Crystals of three elements compared by elastic constant C33, elastic constant C12, transverse speed of sound and minimum optical phonon frequency

Here we give calculated elastic constant C33, elastic constant C12, transverse speed of sound and minimum optical phonon frequency for 6 crystals of three elements. All values come from LAK runs in VASP.

\begin{tabular}{lrrrr}
\hline
crystal & C33 (GPa) & C12 (GPa) & transverse speed of sound (km/s) & min. optical phonon at Γ (cm⁻¹) \\
\hline
HfSiC2 (P-4m2) & 299 & 59 & 2.900 & 232.9 \\
BeSeO4 (I-4) & 83 & -9 & 2.988 & 180.7 \\
YGaN2 (P-4m2) & 198 & 57 & 2.729 & 176.6 \\
BeTeO4 (I-4) & 49 & -8 & 2.220 & 156.8 \\
Al3As2P (I-4m2) & 126 & 24 & 3.972 & 114.9 \\
Al3Sb2As (P3m1) & 122 & 32 & 3.085 & 53.4 \\
\hline
\end{tabular}

As the elastic constant C33 rises, the elastic constant C12 mostly rises too, though not in every case. Despite an elastic constant C33 of 83 GPa, higher than the 49 GPa of BeTeO4, BeSeO4 has an elastic constant C12 of −9 GPa, which is lower than the −8 GPa of BeTeO4. In this set, the elastic constant C12 is highest for HfSiC2 (59 GPa) and lowest for BeSeO4 (−9 GPa).